Listed here are 15 crystals of space group P2 that contain oxygen with their lattice parameter c, transverse speed of sound, longitudinal speed of sound and lattice parameter b, calculated with CHGNet 0.3.0 in the chgnet package.

<table>
<tr><th>crystal</th><th>c (Å)</th><th>transverse speed of sound (km/s)</th><th>longitudinal speed of sound (km/s)</th><th>b (Å)</th></tr>
<tr><td>Hf2SiPbO8</td><td>5.1980</td><td>3.0</td><td>5.959</td><td>5.69</td></tr>
<tr><td>MgZnTe2O8</td><td>5.1187</td><td>2.9</td><td>5.434</td><td>5.70</td></tr>
<tr><td>NbIn2SbO8</td><td>5.2730</td><td>2.6</td><td>5.457</td><td>5.86</td></tr>
<tr><td>Hf2WSiO8</td><td>5.1471</td><td>2.6</td><td>5.651</td><td>5.59</td></tr>
<tr><td>GaCuW2O8</td><td>5.0493</td><td>2.3</td><td>4.945</td><td>5.73</td></tr>
<tr><td>MgZnW2O8</td><td>5.0486</td><td>2.3</td><td>4.792</td><td>5.78</td></tr>
<tr><td>MgZnMo2O8</td><td>5.0018</td><td>2.3</td><td>5.332</td><td>5.79</td></tr>
<tr><td>NbVIn2O8</td><td>5.1442</td><td>2.2</td><td>5.306</td><td>5.80</td></tr>
<tr><td>Hf2TiMoO8</td><td>5.8195</td><td>2.2</td><td>5.362</td><td>5.60</td></tr>
<tr><td>MgCdW2O8</td><td>5.1466</td><td>2.1</td><td>4.583</td><td>5.90</td></tr>
<tr><td>WSn3O8</td><td>5.5001</td><td>2.1</td><td>3.410</td><td>5.84</td></tr>
<tr><td>ZrHfNbMoO8</td><td>5.8453</td><td>2.0</td><td>5.378</td><td>5.74</td></tr>
<tr><td>Hf2TiNbO8</td><td>5.8023</td><td>1.9</td><td>5.230</td><td>5.60</td></tr>
<tr><td>Hf2TiTaO8</td><td>5.7894</td><td>1.9</td><td>4.994</td><td>5.63</td></tr>
<tr><td>ZnCdW2O8</td><td>5.1344</td><td>1.9</td><td>4.394</td><td>5.93</td></tr>
</table>

The longitudinal speed of sound ranges from 3.410 km/s for WSn3O8 to 5.959 km/s for Hf2SiPbO8. Where the transverse speed of sound is higher, the longitudinal speed of sound is usually higher too. For GaCuW2O8 and ZrHfNbMoO8 the order is not as expected. GaCuW2O8 has a higher transverse speed of sound (2.3 km/s against 2.0 km/s) and a lower longitudinal speed of sound (4.945 km/s against 5.378 km/s). MgCdW2O8 and Hf2TiNbO8 likewise depart from the trend. Of the two, MgCdW2O8 has the higher transverse speed of sound (2.1 km/s and 1.9 km/s). The longitudinal speed of sound of MgCdW2O8 (4.583 km/s) is nonetheless lower than that of Hf2TiNbO8 (5.230 km/s). The 6 crystals that contain tungsten have a mean longitudinal speed of sound of 4.629 km/s. The others have a mean of 5.384 km/s.